**Crystals that contain vanadium: formation energy and transverse speed of sound**

The table below lists the formation energy and transverse speed of sound of 15 crystals that contain vanadium, calculated with r2SCAN in the unnamed plane-wave code.

| crystal | formation energy (eV/atom) | transverse speed of sound (km/s) |
|---|---|---|
| VMoN2 (Imm2) | -0.915 | 5.534 |
| Ta2VN3 (R32) | -1.325 | 4.480 |
| VO2 (fluorite) | -2.300 | 4.322 |
| Ta5V3N8 (Amm2) | -1.246 | 4.293 |
| VMoSiGe3 (Cm) | -0.154 | 4.283 |
| TaVMoP3 (P3m1) | -0.851 | 4.083 |
| Ta2V2Si4As3P (I4mm) | -0.503 | 3.764 |
| Ta2NbVC2 (P3m1) | -0.626 | 3.417 |
| VNi2 (Immm) | -0.226 | 3.356 |
| V3Rh5 (Amm2) | -0.396 | 3.313 |
| VNi4Mo (Pmmm) | -0.131 | 3.266 |
| V2Co (I4/mcm) | -0.031 | 3.008 |
| VPd2 (Immm) | -0.280 | 2.805 |
| V4Fe4Bi3Sb (P-43m) | 0.233 | 2.039 |
| VAg3 (P4/mmm) | 0.153 | 2.026 |

The highest formation energy in the table belongs to V4Fe4Bi3Sb (0.233 eV/atom), the lowest to VO2 (-2.300 eV/atom). Where the transverse speed of sound is higher, the formation energy is usually lower. An exception is VMoSiGe3: its transverse speed of sound is higher than that of Ta2NbVC2 (4.283 km/s against 3.417 km/s), yet its formation energy is higher (-0.154 eV/atom against -0.626 eV/atom). For Ta5V3N8 the transverse speed of sound is 4.293 km/s and the formation energy -1.246 eV/atom. For VMoSiGe3 these are 4.283 km/s and -0.154 eV/atom: nearly the same transverse speed of sound, clearly different formation energy.